# Mean nearest-neighbour distance and Young's modulus for a set of crystals that contain gallium

The table lists the mean nearest-neighbour distance and Young's modulus of 8 crystals that contain gallium. All values were calculated with HSEsol in the unnamed plane-wave code.

| crystal | mean nearest-neighbour distance (Å) | Young's modulus (GPa) |
|---|---|---|
| ZnGaCuS3 (Cm) | 2.266 | 97.3 |
| ZnGa2CdCu2S6 (P1) | 2.284 | 87.2 |
| Ga2Cu2SeS3 (C2) | 2.294 | 98.5 |
| GaCuSeS (Cc) | 2.307 | 94.3 |
| Ga2Cu2Se3S (C2) | 2.325 | 90.0 |
| HfZn3AlGa2 (C2/m) | 2.740 | 140.8 |
| HfZn3Ga3 (R-3m) | 2.743 | 134.8 |
| HfZn3Al2Ga (C2/m) | 2.749 | 143.0 |

Crystals with a larger mean nearest-neighbour distance mostly have a higher Young's modulus as well. There are exceptions. The tendency fails for Ga2Cu2Se3S and ZnGaCuS3. Of the two, Ga2Cu2Se3S has the larger mean nearest-neighbour distance, with 2.325 Å against 2.266 Å. But the Young's modulus of Ga2Cu2Se3S is lower: 90.0 GPa against 97.3 GPa. At the top of the range in mean nearest-neighbour distance stands HfZn3Al2Ga, with 2.749 Å. At the bottom stands ZnGaCuS3, with 2.266 Å.